The table lists 8 films that contain titanium. For each, it gives the density of states near the Fermi level and work function. All values were calculated with PBEsol in Quantum ESPRESSO 7.5.

```
crystal           crystal structure                     film  DOS within 0.2 eV of the Fermi level (states/eV per atom)  work function (eV)
TiW3(010)                      Cmmm                    4.5 Å                                                      1.439                 4.7
Ti3Al(10-10)                      –  10 Å, Al at the surface                                                      1.271                 4.7
TiAl(001)                      C2/m                    8.6 Å                                                      0.925                 3.8
ZrTiSi2(010)                 P2_1/m                    3.7 Å                                                      0.727                 4.1
TiP(11-20)                 P6_3/mmc                    8.6 Å                                                      0.685                 4.3
TiTaMoSi2Ge(100)                  –   8 Å, Ti at the surface                                                      0.675                 3.5
Ti7S5O2(11-20)                    –   11 Å, O at the surface                                                      0.536                 3.1
Ti4CN3(11-20)                  R-3m                    7.5 Å                                                      0.387                 3.4
```

Compare the work function with the density of states near the Fermi level. Crystals with a larger work function mostly have a higher density of states near the Fermi level too. This is a tendency, not a rule. TiP(11-20) and TiAl(001) break this trend. TiP(11-20) has the larger work function of the two, 4.3 eV against 3.8 eV. Yet its density of states near the Fermi level is lower: 0.685 states/eV per atom against 0.925 states/eV per atom.